Maximum gap near the Fermi level and change in volume per atom of point defects in crystals that contain tellurium

This table holds maximum gap near the Fermi level and change in volume per atom for 14 point defects in crystals that contain tellurium. The calculations used r2SCAN as implemented in GPAW.

| crystal | crystal structure | defect | max. gap near the Fermi level (eV) | change in volume (%) |
|---|---|---|---|---|
| ZnHgTeS | R3m | Al-doped, cell of 28 atoms | 0.265 | -0.599 |
| GeTe | R3m | Ga-doped, cell of 32 atoms | 0.331 | -0.636 |
| Te | P3_121 | 11.1% Ca | 0.333 | -2.150 |
| Cd3Hg2Te5 | R3m | As-doped, cell of 30 atoms | 0.333 | -1.732 |
| Cd4Te3Se | Amm2 | 25% Ga | 0.414 | -1.014 |
| Li2Cu2TeSe | P4mm | Br-doped, cell of 24 atoms | 0.487 | 0.084 |
| ZnCdTeSe | Pmm2 | 25% In | 0.495 | 2.091 |
| Cd2TeSe | R3m | Hg-doped, cell of 28 atoms | 0.574 | 0.158 |
| Cd3Te2Se | P31m | 25% As | 0.796 | -4.025 |
| Zn4Te2SeS | Amm2 | 25% Cu | 0.839 | -3.245 |
| Zn2TeSe | R3m | Bi-doped, cell of 28 atoms | 1.100 | 1.933 |
| Ga2Te5 | I4/m | 25% Zn | 1.153 | -3.160 |
| LiGaTe2 | I-42d | Cd-doped, cell of 40 atoms | 2.108 | 0.687 |
| Li8TeS3 | Pm-3m | As-doped, cell of 48 atoms | 2.588 | -1.274 |

The change in volume per atom is largest for ZnCdTeSe with 25% In, with 2.091 %, and smallest for Cd3Te2Se with 25% As, with -4.025 %. Sorted by change in volume per atom, the crystals show no clear pattern in maximum gap near the Fermi level.